We calculated the formation energy and band gap of 8 crystals that contain indium with r2SCAN, using GPAW 26.7.0. The results are collected in the table. The mean atomic mass needed no calculation beyond the formula.

```
crystal                formation energy (eV/atom)  band gap (eV)  mean atomic mass (u)
AlGa2InSb2As2 (Cm)                        −0.3461           0.49                    84
Al3InO6 (Pm)                              −2.6435           2.38                    29
Al3InAs2P2 (P1)                           −0.6055           1.81                    51
In6SbAs4P (Pm)                            −0.3532           0.00                    95
InAlN2 (I-42d)                            −0.8183           1.82                    42
InCuGe (half-Heusler)                      0.2069           0.00                    84
In4Sb3As (Cmmm)                            0.1347           0.00                   112
GaIn2Se3 (Immm)                           −0.5021           0.00                    89
```

The 4 crystals that contain aluminium had a mean band gap of 1.62 eV, the others one of 0.00 eV. On the whole, the mean atomic mass tended to be lower where the band gap was larger.